Results for films that contain gallium: electron affinity, minimum direct gap and ionisation energy

For 10 films that contain gallium, the electron affinity, minimum direct gap and ionisation energy were calculated with SCAN using GPAW 26.7.0. The results are collected in the following table. Structural relaxation had been performed separately, with PBEsol, before the values reported here were computed.

```json
[
  {"crystal": "Al2GaAsP2(11-20)", "crystal structure": "P3m1", "film": "3.9 Å", "electron affinity (eV)": 3.720, "minimum direct gap (eV)": 2.466, "ionisation energy (eV)": 5.99},
  {"crystal": "GaP(110)", "crystal structure": "zinc blende", "film": "7.7 Å", "electron affinity (eV)": 4.176, "minimum direct gap (eV)": 2.117, "ionisation energy (eV)": 5.64},
  {"crystal": "Al2GaAs3(11-20)", "crystal structure": "P3m1", "film": "6.0 Å", "electron affinity (eV)": 5.031, "minimum direct gap (eV)": 0.668, "ionisation energy (eV)": 5.46},
  {"crystal": "AlGa2P3(100)", "crystal structure": "Imm2", "film": "7.7 Å", "electron affinity (eV)": 4.244, "minimum direct gap (eV)": 1.793, "ionisation energy (eV)": 5.79},
  {"crystal": "GaAs(110)", "crystal structure": "zinc blende", "film": "12.1 Å", "electron affinity (eV)": 4.015, "minimum direct gap (eV)": 1.258, "ionisation energy (eV)": 5.13},
  {"crystal": "Ga2InN3(10-10)", "crystal structure": "–", "film": "8 Å, In at the surface", "electron affinity (eV)": 4.420, "minimum direct gap (eV)": 0.550, "ionisation energy (eV)": 4.97},
  {"crystal": "GaBP2(11-20)", "crystal structure": "P3m1", "film": "5.2 Å", "electron affinity (eV)": 5.322, "minimum direct gap (eV)": 0.527, "ionisation energy (eV)": 5.55},
  {"crystal": "Ga2AsP(11-20)", "crystal structure": "R3m", "film": "5.9 Å", "electron affinity (eV)": 4.941, "minimum direct gap (eV)": 0.732, "ionisation energy (eV)": 5.40},
  {"crystal": "Al2GaAs2P(11-20)", "crystal structure": "P3m1", "film": "7.9 Å", "electron affinity (eV)": 4.217, "minimum direct gap (eV)": 1.666, "ionisation energy (eV)": 5.62},
  {"crystal": "GaIn2As3(100)", "crystal structure": "I-4m2", "film": "8.4 Å", "electron affinity (eV)": 3.968, "minimum direct gap (eV)": 1.084, "ionisation energy (eV)": 5.05}
]
```

In general, the minimum direct gap is smaller where the electron affinity is larger. The trend does not hold for all pairs. The electron affinity of AlGa2P3(100) is larger than that of GaIn2As3(100) (4.244 eV against 3.968 eV), but its minimum direct gap is larger (1.793 eV against 1.084 eV).

The 6 crystals that contain phosphorus have a mean minimum direct gap of 1.550 eV, compared with 0.890 eV for the remaining ones. The minimum direct gap ranges from 0.527 eV for GaBP2(11-20) to 2.466 eV for Al2GaAsP2(11-20).